**Computed mean nearest-neighbour distance and band gap for crystals of space group P2_1/c**

Below are 16 crystals of space group P2_1/c. The mean nearest-neighbour distance and band gap in the table come from PBEsol calculations run in GPAW 26.7.0. The calculations do not produce the mean atomic mass. It is taken from the formula.

\begin{tabular}{lrrr}
\hline
crystal & mean atomic mass (u) & mean nearest-neighbour distance (Å) & band gap (eV) \\
\hline
RhAs2 & 84.25 & 2.4369 & 0.3 \\
ZrHfO4 & 55.62 & 2.0884 & 3.7 \\
TiGeO4 & 30.75 & 1.9052 & 1.5 \\
YTaO4 & 55.64 & 2.0110 & 2.7 \\
PbSe2O5 & 55.64 & 1.8108 & 3.0 \\
TiSnO4 & 38.43 & 1.9852 & 1.9 \\
AgP2 & 56.61 & 2.2854 & 0.6 \\
SrGa2As2 & 75.38 & 2.6233 & 0.9 \\
La2MgTiO6 & 44.60 & 2.0553 & 3.3 \\
CuP2 & 41.83 & 2.2147 & 0.7 \\
CaMgO4 & 21.40 & 1.7134 & 3.5 \\
CoNiF4 & 32.27 & 1.9912 & 0.4 \\
CaMgTe4 & 95.80 & 2.8491 & 1.4 \\
Ti2SiGe & 49.11 & 2.4961 & 0.0 \\
BaSnS2 & 80.04 & 2.6919 & 1.6 \\
OsAsS & 99.07 & 2.3415 & 1.2 \\
\hline
\end{tabular}

The mean nearest-neighbour distance ranges from 1.7134 Å for CaMgO4 up to 2.8491 Å for CaMgTe4. There is a tendency for the mean atomic mass to be higher where the mean nearest-neighbour distance is larger. Compare CuP2 with PbSe2O5: at 2.2147 Å against 1.8108 Å, the mean nearest-neighbour distance of CuP2 is larger, while its mean atomic mass of 41.83 u is lower than the 55.64 u of PbSe2O5.

Band gaps from PBEsol usually fall short of the measured ones.